## Computed change in volume per atom and distance to the site's neighbours for point defects in crystals that contain oxygen

The table lists the change in volume per atom and distance to the site's neighbours of 13 point defects in crystals that contain oxygen. All values were calculated with PET-OMat-S in UPET.

```json
[
  {"crystal": "Ca3SiO", "crystal structure": "Imma", "defect": "25% S", "change in volume (%)": 8.6, "mean distance to neighbours (Å)": 2.656},
  {"crystal": "MgGeO3", "crystal structure": "R-3", "defect": "16.7% S", "change in volume (%)": 20.7, "mean distance to neighbours (Å)": 2.551},
  {"crystal": "SrSnO3", "crystal structure": "Imma", "defect": "2.78% P", "change in volume (%)": 2.6, "mean distance to neighbours (Å)": 2.424},
  {"crystal": "SrRuO3", "crystal structure": "Imma", "defect": "8.33% Cl", "change in volume (%)": 6.1, "mean distance to neighbours (Å)": 2.332},
  {"crystal": "ScAlO3", "crystal structure": "R3c", "defect": "12.5% Pb", "change in volume (%)": 6.1, "mean distance to neighbours (Å)": 2.260},
  {"crystal": "LiInO2", "crystal structure": "I4_1/amd", "defect": "10% Ni, +1.2% biaxial strain in the (001) plane", "change in volume (%)": 0.6, "mean distance to neighbours (Å)": 2.209},
  {"crystal": "Y2Si2O7", "crystal structure": "C2/m", "defect": "25% Sc", "change in volume (%)": -3.1, "mean distance to neighbours (Å)": 2.162},
  {"crystal": "InCoO3", "crystal structure": "P6_3/mmc", "defect": "Zn-doped, cell of 30 atoms", "change in volume (%)": 1.4, "mean distance to neighbours (Å)": 2.056},
  {"crystal": "HfGeO4", "crystal structure": "Cmmm", "defect": "3.12% N", "change in volume (%)": 0.3, "mean distance to neighbours (Å)": 2.051},
  {"crystal": "TiCrO4", "crystal structure": "Cmmm", "defect": "Fe-doped, cell of 24 atoms", "change in volume (%)": 0.9, "mean distance to neighbours (Å)": 2.002},
  {"crystal": "ZnO", "crystal structure": "wurtzite", "defect": "N-doped, cell of 36 atoms", "change in volume (%)": 0.1, "mean distance to neighbours (Å)": 1.946},
  {"crystal": "AlGaO3", "crystal structure": "Cm", "defect": "16.7% N", "change in volume (%)": 2.1, "mean distance to neighbours (Å)": 1.930},
  {"crystal": "Ga2O3", "crystal structure": "R-3c", "defect": "Si-doped, cell of 40 atoms", "change in volume (%)": -1.3, "mean distance to neighbours (Å)": 1.849}
]
```

- By change in volume per atom, MgGeO3 with 16.7% S comes out on top with 20.7 % and Y2Si2O7 with 25% Sc at the bottom with -3.1 %.
- The change in volume per atom mostly goes up with the distance to the site's neighbours.
- Y2Si2O7 with 25% Sc and AlGaO3 with 16.7% N run the other way. The distance to the site's neighbours of Y2Si2O7 with 25% Sc, at 2.162 Å, is larger than the 1.930 Å of AlGaO3 with 16.7% N, yet the change in volume per atom of Y2Si2O7 with 25% Sc is smaller, at -3.1 % against 2.1 %.